This exercise uses calculated data for 17 crystals of space group P3m1. The table gives mean nearest-neighbour distance, minimum optical phonon frequency, maximum zone-centre phonon frequency without LO shift and Young's modulus, obtained with EAM in LAMMPS.

```
crystal     mean nearest-neighbour distance (Å)  min. optical phonon at Γ (cm⁻¹)  max. phonon at Γ, no LO shift (cm⁻¹)  Young's modulus (GPa)
Zr2Ta                                      2.95                            50.62                                204.08                 113.29
AlCuAg                                     2.72                            77.65                                260.41                 101.19
Ti2Ta                                      2.83                            50.78                                263.85                 114.93
CoNiCu                                     2.50                           108.13                                271.28                 183.15
Al2Cu3Ag                                   2.66                            43.11                                277.06                  83.10
Co3Ni2Pd5                                  2.58                            30.91                                281.00                 145.19
Fe3CoNi2                                   2.45                           124.93                                290.68                 133.79
Fe3CoNiPt                                  2.42                           125.72                                295.55                 201.47
Fe3Ni2Pt                                   2.44                           113.24                                299.00                 173.97
CoNi2Cu                                    2.50                            86.10                                302.00                 177.44
Fe2Co3Ni                                   2.51                            56.91                                303.20                 132.30
Co7Cu3                                     2.51                            38.97                                310.04                 167.86
FeCo4Ni                                    2.50                            62.55                                312.25                 158.69
Co5Ni2Cu                                   2.50                            50.32                                313.92                 179.07
Co10NiCu                                   2.50                            34.87                                317.93                 177.61
Al6NiCuPt2                                 2.54                            37.15                                343.83                  33.53
Ti2TaCo8Mo                                 2.51                            54.35                                403.47                 161.95
```

The highest Young's modulus in the table belongs to Fe3CoNiPt, at 201.47 GPa. The lowest belongs to Al6NiCuPt2, at 33.53 GPa. A tendency appears when we sort by the Young's modulus. As the Young's modulus becomes higher, the mean nearest-neighbour distance mostly becomes smaller.

An exception to the trend: Ti2Ta has a higher Young's modulus than Al6NiCuPt2 (114.93 GPa against 33.53 GPa), but a larger mean nearest-neighbour distance (2.83 Å against 2.54 Å). Next, compare CoNiCu with Fe3Ni2Pt. This comparison also goes against the tendency. The Young's modulus is 183.15 GPa for CoNiCu and 173.97 GPa for Fe3Ni2Pt, so the Young's modulus of CoNiCu is higher. The mean nearest-neighbour distance is 2.50 Å for CoNiCu and 2.44 Å for Fe3Ni2Pt. Thus the mean nearest-neighbour distance of CoNiCu is larger than that of Fe3Ni2Pt. Split the table into two groups. The 3 crystals that contain aluminium have a mean Young's modulus of 72.61 GPa. The others have a mean of 158.62 GPa.